The table below lists the density, mean nearest-neighbour distance, band gap and effective electron mass of 6 crystals that contain titanium. All values were calculated with PBEsol in GPAW 26.7.0.

<table>
<tr><th>crystal</th><th>structure</th><th>density (g/cm³)</th><th>mean nearest-neighbour distance (Å)</th><th>band gap (eV)</th><th>electron mass (mₑ)</th></tr>
<tr><td>TiCu4S4</td><td>I-42m</td><td>4.7</td><td>2.29</td><td>1.4</td><td>0.78</td></tr>
<tr><td>Sr3HfTi2O9</td><td>P-3m1</td><td>6.0</td><td>2.12</td><td>2.2</td><td>0.59</td></tr>
<tr><td>Ti3GeO8</td><td>P3m1</td><td>2.0</td><td>1.78</td><td>3.5</td><td>1.33</td></tr>
<tr><td>Ba3Hf2TiO9</td><td>P-3m1</td><td>7.7</td><td>2.20</td><td>2.6</td><td>0.64</td></tr>
<tr><td>TiSi3O8</td><td>C2</td><td>2.1</td><td>1.65</td><td>4.5</td><td>4.76</td></tr>
<tr><td>TiNiGe</td><td>half-Heusler</td><td>6.8</td><td>2.42</td><td>0.7</td><td>0.89</td></tr>
</table>

Crystals with a larger band gap tended to have a smaller mean nearest-neighbour distance. An exception to this was Ba3Hf2TiO9: its band gap (2.6 eV) was larger than that of Sr3HfTi2O9 (2.2 eV), but its mean nearest-neighbour distance (2.20 Å) was larger than that of Sr3HfTi2O9 (2.12 Å).